Density and volume per atom of crystals that contain calcium

The values below are calculated, not measured. They give the density and volume per atom of 8 crystals that contain calcium, from PBE runs in the unnamed code. The mean atomic mass needs no calculation. The formula fixes it.

```
crystal	structure	mean atomic mass (u)	density (g/cm³)	volume per atom (Å³)
CaH8	Fm-3m	5.35	0.900	9.87
CaF	zinc blende	29.54	2.215	22.14
Ca3F	P4/mmm	34.81	1.660	34.82
CaB3F4	Im-3m	18.56	2.556	12.06
Ca2Ge3	I4_132	59.61	3.052	32.44
CaO	P-6m2	28.04	3.301	14.10
CaSi2N2	Cmmm	24.85	1.947	21.19
CaYB2	Cmmm	37.65	2.253	27.75
```

As a rule, the mean atomic mass is higher where the volume per atom is larger. The rule does not always hold. Among the departures from this tendency is Ca3F. Its volume per atom of 34.82 Å³ exceeds the 32.44 Å³ of Ca2Ge3, whereas its mean atomic mass (34.81 u) is lower than the 59.61 u found for Ca2Ge3. The volume per atom is largest for Ca3F (34.82 Å³) and smallest for CaH8 (9.87 Å³).